For 11 crystals of space group P3m1 that contain hydrogen, the table gives the band gaps as calculated with r2SCAN using GPAW. Before these calculations, the structures had been relaxed with PBEsol. The column of mean atomic mass is taken from the formula of each crystal.

```
crystal	band gap (eV)	mean atomic mass (u)
Cd2H2BrClO2	2.276	46.77
CaGeBH	0.880	31.13
AlGePbH	0.000	76.95
CsTiTlH6	1.846	43.47
BaAlSiH	0.889	48.35
CaGaGeH	0.669	45.86
SrAlGeH	0.907	47.06
BaGaSiH	0.689	59.04
SrGaGeH	0.792	57.75
SrGaSiH	0.625	46.61
BaAlGeH	0.968	59.49
```

Sorting the table by mean atomic mass leaves the band gap without a clear pattern. A mean band gap of 0.703 eV holds for the 6 crystals that contain germanium, and one of 1.265 eV for the others. The band gap ranges from 0.000 eV for AlGePbH to 2.276 eV for Cd2H2BrClO2.